## Table of elastic constant C44 and maximum zone-centre phonon frequency without LO shift for crystals of space group I4/mmm

The table lists the elastic constant C44 and maximum zone-centre phonon frequency without LO shift of 10 crystals of space group I4/mmm, calculated with PET-OMat-S in UPET.

| crystal | C44 (GPa) | max. phonon at Γ, no LO shift (cm⁻¹) |
|---|---|---|
| Au5Pd3 | 49.50 | 173.74 |
| Hf4As4C | 2.43 | 348.08 |
| CrCd2O4 | 58.83 | 648.52 |
| LaYB8C4 | 61.77 | 1360.35 |
| Co5Ni4 | 138.74 | 264.91 |
| TiAl2W | 101.98 | 336.37 |
| Ni2Pd | 110.96 | 254.68 |
| CoPd2Si6 | 26.70 | 363.95 |
| Al3Mo | 84.29 | 366.42 |
| CuAg3 | 35.85 | 171.77 |

The highest elastic constant C44 in the table belongs to Co5Ni4, 138.74 GPa, the lowest to Hf4As4C, 2.43 GPa. In this table, maximum zone-centre phonon frequency without LO shift and elastic constant C44 show no clear relation.